### Table: maximum gap near the Fermi level and maximum shift of a host atom for point defects in crystals that contain gold

The table lists maximum gap near the Fermi level and maximum shift of a host atom for 8 point defects in crystals that contain gold, calculated with PBE in VASP.

```
crystal     crystal structure                                               defect  max. gap near the Fermi level (eV)  max. shift of a host atom (Å)
CrAuO2                   R-3m                          O vacancy, cell of 27 atoms                               0.825                            1.0
CsAuBr3                I4/mmm                         Cs vacancy, cell of 29 atoms                               1.171                            0.1
AuAsO4                   C2/c                    Li interstitial, cell of 37 atoms                               1.701                            0.3
LiAuS                    Fddd                          S vacancy, cell of 23 atoms                               1.732                            0.5
Rb3K3Au2O2              P-4m2     K-on-Rb antisite (site 1 of 2), cell of 30 atoms                               0.230                            0.1
ScInAu2O4               P-3m1  O vacancy (next to 1 Au and 3 Sc), cell of 31 atoms                               0.532                            0.9
AlAuC2N4                 C2/m                    Al interstitial, cell of 25 atoms                               1.204                            0.8
Rb3AuO2                  R-3c                  Rb-on-Au antisite, cell of 24 atoms                               1.546                            0.7
```

Of all entries, the S vacancy in LiAuS has the largest maximum gap near the Fermi level, 1.732 eV, and the K-on-Rb antisite in Rb3K3Au2O2 the smallest, 0.230 eV. Sorted by maximum gap near the Fermi level, the crystals show no clear pattern in maximum shift of a host atom.